The table below lists the longitudinal speed of sound, estimated Vickers hardness and Poisson's ratio of 10 crystals that contain antimony, all calculated with SevenNet-l3i5+D3(BJ) in SevenNet.

```
crystal     structure  longitudinal speed of sound (km/s)  estimated Vickers hardness (GPa)  Poisson's ratio
AlIn3Sb4           Cm                                 3.4                                 2           0.3674
GaIn4Sb5          I-4                                 3.2                                 2           0.3615
GaIn5Sb5As         Cm                                 3.3                                 2           0.3593
AlGa2InSb4         Cm                                 3.5                                 2           0.3373
In4SbAs2P        Amm2                                 3.7                                 3           0.3276
Al4SbAs3         P3m1                                 5.1                                 4           0.3189
Al4SbAs3           Cm                                 5.0                                 4           0.3135
Al5SbAs2P2       Imm2                                 5.8                                 5           0.3135
Al4SbAs2P        Amm2                                 5.3                                 4           0.3115
Ga4SbAs2P        Amm2                                 4.5                                 4           0.3091
```

No crystal in the table exceeds the Poisson's ratio of AlIn3Sb4, at 0.3674, and none falls below that of Ga4SbAs2P, at 0.3091. There is a clear tendency here for a higher estimated Vickers hardness to come with a lower Poisson's ratio. The trend does not hold for Al5SbAs2P2 and Ga4SbAs2P. With 5 GPa against 4 GPa, Al5SbAs2P2 is the one whose estimated Vickers hardness is higher, but its Poisson's ratio is higher (0.3135 against 0.3091). Averaged over the 5 crystals that contain indium, the Poisson's ratio is 0.3506. Averaged over all the others, it is 0.3133.